Outward shift of the neighbours and maximum shift of a host atom of point defects in crystals that contain gallium

Here you will find 15 point defects in crystals that contain gallium, each with its outward shift of the neighbours and maximum shift of a host atom as calculated in tblite 0.8.0 at the GFN1-xTB level.

```
crystal     crystal structure                                                                     defect  mean outward shift of neighbours (Å)  max. shift of a host atom (Å)
AlGaInP3                 P3m1                 Ga-on-P antisite (next to 1 Al and 3 Ga), cell of 24 atoms                                  0.07                            0.2
Al3GaAs2P2               Pmm2                           P-on-Al antisite (site 2 of 3), cell of 32 atoms                                  0.06                            0.3
Ga3InAsP3                P3m1                                        Ga-on-As antisite, cell of 32 atoms                                  0.03                            0.1
Ga2AsP                  P-4m2  P-on-Ga antisite, +1% biaxial strain in the (001) plane, cell of 32 atoms                                  0.00                            0.2
AlGa3As3P                 R3m                 P-on-As antisite (next to 1 Al and 3 Ga), cell of 32 atoms                                 -0.04                            0.1
Al5GaAs3P3               P3m1                           P-on-As antisite (site 2 of 3), cell of 48 atoms                                 -0.04                            0.1
GaAlP2                    R3m                                        Al-on-Ga antisite, cell of 28 atoms                                 -0.06                            0.1
Ga3InO6                    Cm                                  O vacancy (site 2 of 6), cell of 29 atoms                                 -0.06                            0.3
AlGa2As3                   Pm                                 Al vacancy (site 2 of 2), cell of 23 atoms                                 -0.09                            0.1
AlGa3In2P6                 Cm                                 In vacancy (site 2 of 2), cell of 23 atoms                                 -0.09                            0.2
AlGa5As6                   Pm                                 Ga vacancy (site 1 of 5), cell of 23 atoms                                 -0.10                            0.1
Ga4SbAs3                  R3m                                 Ga vacancy (site 3 of 4), cell of 31 atoms                                 -0.11                            0.1
GaIn2P3                  P3m1                                 In vacancy (site 1 of 2), cell of 23 atoms                                 -0.12                            0.1
AlGa4As5                   Cm                                 Ga vacancy (site 4 of 4), cell of 29 atoms                                 -0.15                            0.2
Al5Ga2As7                  C2                                               Ga vacancy, cell of 27 atoms                                 -0.25                            0.3
```

The outward shift of the neighbours and the maximum shift of a host atom vary largely independently of each other across the table. Of all the crystals listed, the Ga-on-P antisite in AlGaInP3 comes out with the largest outward shift of the neighbours (0.07 Å), while the Ga vacancy in Al5Ga2As7 has the smallest (-0.25 Å). For the 9 crystals that contain phosphorus, the mean outward shift of the neighbours is -0.02 Å, while the other crystals average -0.13 Å.